Calculated density, longitudinal speed of sound and shear modulus of crystals that contain zirconium

Below are the density, longitudinal speed of sound and shear modulus of 11 crystals that contain zirconium. These were computed, not measured. We used EAM as run in LAMMPS.

```
crystal              density (g/cm³)  longitudinal speed of sound (km/s)  shear modulus (GPa)
ZrAg5 (P4/mmm)                   9.6                                3.73                 25.7
ZrAg (R-3m)                      8.1                                4.24                 27.9
ZrCu2Pd (P4/mmm)                 9.0                                4.54                 34.5
ZrAlAg (Imma)                    6.7                                4.98                 34.9
Zr2CuPt (P4/mmm)                10.2                                4.23                 38.0
ZrNi3 (Cu3Au type)               8.7                                4.90                 55.5
Zr2FePd3 (R-3m)                  9.2                                5.52                 59.9
ZrCo2 (cubic Laves)              8.3                                5.45                 64.0
Zr2Co3Ni (R-3m)                  8.4                                5.41                 64.4
ZrAlFe4 (Pmma)                   6.9                                6.37                 80.9
ZrTiW12 (Cmmm)                  17.1                                5.03                126.5
```

We saw a tendency in the table. Where the shear modulus was higher, the longitudinal speed of sound was mostly higher too. Compare ZrTiW12 with Zr2FePd3. The shear modulus of ZrTiW12 was 126.5 GPa, that of Zr2FePd3 was 59.9 GPa. The longitudinal speed of sound came to 5.03 km/s and 5.52 km/s. So the longitudinal speed of sound of ZrTiW12 was lower, against the tendency.